A table of point defects in crystals that contain carbon with their defect formation energy and maximum shift of a host atom

We calculated the defect formation energy and maximum shift of a host atom for 14 point defects in crystals that contain carbon with SevenNet-0 in SevenNet 0.13.0. The results are given in the table.

```
crystal      crystal structure                                                                       defect  defect formation energy (eV)  max. shift of a host atom (Å)
Zr3TiC4                  Pm-3m                                                 Zr vacancy, cell of 31 atoms                           8.3                          0.084
Si5GeC6                   P3m1                                   Si vacancy (site 3 of 5), cell of 47 atoms                           8.2                          0.169
TiWC2                     R-3m                                                  W vacancy, cell of 27 atoms                           3.0                          0.100
Ti4C3N                   Pm-3m                                                  N vacancy, cell of 31 atoms                           2.5                          0.157
W5Mo2C7                     Cm                                    W vacancy (site 4 of 5), cell of 41 atoms                           2.5                          0.135
TiSi3C4                   P3m1                                            Ti interstitial, cell of 33 atoms                           1.5                          0.797
Zr3CN2                   P-3m1                                            C-on-N antisite, cell of 24 atoms                           1.5                          0.034
Hf2SnC                P6_3/mmc                                                 Sn vacancy, cell of 31 atoms                           1.4                          0.022
VSiC2                     P3m1                                    C vacancy (site 1 of 6), cell of 47 atoms                           1.3                          0.067
ZrTaC2                    R-3m                                                  C vacancy, cell of 27 atoms                           1.3                          0.092
SiC                   wurtzite  Li interstitial, +1.5% biaxial strain in the (0001) plane, cell of 37 atoms                           1.0                          0.141
TaC                  rock salt                                             O interstitial, cell of 33 atoms                           0.6                          0.333
Ta3Nb2C5                  C2/m                                    C vacancy (site 2 of 3), cell of 29 atoms                           0.6                          0.081
Si3Ge2Sn2C3               P3m1                                            Li interstitial, cell of 31 atoms                          -0.1                          0.176
```

At one end of the range stood the Zr vacancy in Zr3TiC4, with a defect formation energy of 8.3 eV, the highest defect formation energy in the table. At the other end stood the Li interstitial in Si3Ge2Sn2C3, with -0.1 eV. Sorting the crystals by defect formation energy left their maximum shift of a host atom values in no recognisable order.

The defects were neutral, and their energies were for atoms exchanged with the pure elements.